## Band gap, reflectance at 589 nm and extinction coefficient at 193 nm for a set of crystals that contain oxygen

We calculated the band gap, reflectance at 589 nm and extinction coefficient at 193 nm of 8 crystals that contain oxygen with mBJ in VASP, and the table summarizes the results. Before these calculations, the structures were relaxed with a different method, r2SCAN. Keep in mind that the mean atomic mass is taken from the formula and is not an outcome of the calculations.

\begin{tabular}{lrrrr}
\hline
crystal & band gap (eV) & mean atomic mass (u) & reflectance at 589 nm (\%) & extinction coefficient at 193 nm \\
\hline
Ba2PdPbO4 (I4/mmm) & 0.000 & 81.53 & 35.95 & 0.719 \\
Ba3PdO4 (I4/mmm) & 2.876 & 72.80 & 15.03 & 0.729 \\
SrBi2O6 (P-31m) & 2.549 & 66.84 & 11.63 & 0.658 \\
ZrTiPb2O6 (P4/mmm) & 2.413 & 64.95 & 18.88 & 1.538 \\
TaNbIn2O8 (P2) & 4.495 & 52.62 & 11.86 & 0.946 \\
Y2TaNbO8 (P2) & 4.339 & 48.30 & 12.36 & 0.837 \\
Mg4ZnHgO6 (P-3m1) & 1.996 & 38.27 & 10.85 & 0.411 \\
Mg4ZnCdO6 (P-3m1) & 3.704 & 30.92 & 7.10 & 0.332 \\
\hline
\end{tabular}

The reflectance at 589 nm and the extinction coefficient at 193 nm tend to go together in this table: a higher reflectance at 589 nm usually comes with a higher extinction coefficient at 193 nm. The trend does not hold for Ba2PdPbO4 and TaNbIn2O8. The reflectance at 589 nm is 35.95 % for Ba2PdPbO4 and 11.86 % for TaNbIn2O8, while the extinction coefficient at 193 nm is 0.719 and 0.946 respectively, so the extinction coefficient at 193 nm of Ba2PdPbO4 is lower.